# Overview of effective electron mass and volume per atom in crystals of space group Pmmn that contain oxygen

The values of effective electron mass and volume per atom shown here for 6 crystals of space group Pmmn that contain oxygen come from PBE calculations carried out in VASP. The mean atomic mass was worked out from the formula of each crystal, not from the calculations.

| crystal | electron mass (mₑ) | mean atomic mass (u) | volume per atom (Å³) |
|---|---|---|---|
| LiMnO2 | 1.7 | 23.5 | 9.41 |
| TiSi2SnO8 | 1.6 | 29.2 | 9.80 |
| MgZnO2 | 0.3 | 30.4 | 9.90 |
| HfTiO4 | 1.0 | 48.4 | 10.71 |
| ZrTiO4 | 1.0 | 33.8 | 10.87 |
| Ta2O5 | 0.5 | 63.1 | 14.17 |

Broadly speaking, crystals whose volume per atom is larger mostly have a higher mean atomic mass too. This does not hold for ZrTiO4 and HfTiO4. The volume per atom of ZrTiO4 is larger (10.87 Å³ against 10.71 Å³), but its mean atomic mass of 33.8 u is lower than the 48.4 u of HfTiO4.